We calculated the formation energy and mean nearest-neighbour distance of 6 crystals that contain lead with SevenNet-l3i5 in SevenNet 0.13.0, and the table collects the results. The mean atomic mass was obtained from the chemical formula rather than from the calculations.

\begin{tabular}{lrrrr}
\hline
crystal & structure & mean atomic mass (u) & formation energy (eV/atom) & mean nearest-neighbour distance (Å) \\
\hline
Sn5Pb3 & C222 & 151.9 & 0.0491 & 3.11 \\
AuHgPb8 & C222 & 205.5 & -0.0050 & 3.03 \\
SnPb2S3 & I4/mmm & 104.9 & -0.4952 & 2.95 \\
Si4Ge6SnPb & C222 & 72.8 & 0.0850 & 2.48 \\
BaZr2PbO6 & Pmm2 & 62.3 & -2.8244 & 2.21 \\
SrHf2PbO6 & Amm2 & 74.8 & -2.9662 & 2.16 \\
\hline
\end{tabular}

Crystals with a larger mean nearest-neighbour distance mostly have a higher mean atomic mass as well. The tendency does not hold for Sn5Pb3 and AuHgPb8. Although Sn5Pb3 has the larger mean nearest-neighbour distance, 3.11 Å compared with 3.03 Å, its mean atomic mass of 151.9 u is lower than the 205.5 u of AuHgPb8.